Point defects in crystals that contain yttrium: gap between filled and empty levels and maximum atomic spin moment

The table below lists gap between filled and empty levels and maximum atomic spin moment for 6 point defects in crystals that contain yttrium. All values are calculated, using r2SCAN+rVV10 in VASP. I didn't relax the structures with the method used here. They had been relaxed with r2SCAN beforehand.

| crystal | crystal structure | defect | gap between filled and empty levels (eV) | max. spin moment of an atom (μB) |
|---|---|---|---|---|
| YBi2ClO4 | P4/mmm | S-doped, cell of 32 atoms | 0.000 | 0.36 |
| YHSe | P-6m2 | Bi-doped, cell of 24 atoms | 0.000 | 0.30 |
| YClO | P4/nmm | Y vacancy, cell of 23 atoms | 0.213 | 0.54 |
| LuYTa2O8 | C2 | 12.5% F | 0.723 | 0.56 |
| YTaSi2O8 | I-4 | Si vacancy (site 1 of 2), cell of 23 atoms | 0.904 | 0.67 |
| YNbO4 | C2/c | 12.5% N | 1.123 | 0.54 |

Maximum atomic spin moment and gap between filled and empty levels tend to go together. Where the maximum atomic spin moment is larger, the gap between filled and empty levels is usually larger too. YNbO4 with 12.5% N and LuYTa2O8 with 12.5% F are a counterexample. With 0.56 μB against 0.54 μB, LuYTa2O8 with 12.5% F has the larger maximum atomic spin moment. But its gap between filled and empty levels is smaller: 0.723 eV, against 1.123 eV for YNbO4 with 12.5% N.